We calculated the band gaps of 8 crystals of space group P3m1 that contain nitrogen with LDA, using GPAW 26.7.0. The results are listed below. The crystal structures were relaxed with rev-vdW-DF2 before these calculations. No calculation is needed for the mean atomic mass, since the formula determines it. Band gaps calculated with LDA are usually smaller than measured ones.

```json
[
  {"crystal": "Al2GaBN4", "band gap (eV)": 1.81, "mean atomic mass (u)": 24},
  {"crystal": "InB5P3N3", "band gap (eV)": 0.00, "mean atomic mass (u)": 25},
  {"crystal": "Ga3B3P2N4", "band gap (eV)": 0.00, "mean atomic mass (u)": 30},
  {"crystal": "Ga3B3AsN5", "band gap (eV)": 0.00, "mean atomic mass (u)": 32},
  {"crystal": "Al3Ga3Sb2N4", "band gap (eV)": 0.00, "mean atomic mass (u)": 49},
  {"crystal": "CuBiNF", "band gap (eV)": 0.48, "mean atomic mass (u)": 76},
  {"crystal": "AgBiNF", "band gap (eV)": 1.05, "mean atomic mass (u)": 87},
  {"crystal": "AuBiNF", "band gap (eV)": 0.55, "mean atomic mass (u)": 110}
]
```

No clear trend links the mean atomic mass to the band gap across these crystals. In the series CuBiNF 0.48 eV, AgBiNF 1.05 eV, AuBiNF 0.55 eV, one element moves down its group, but the band gap does not change in one direction throughout.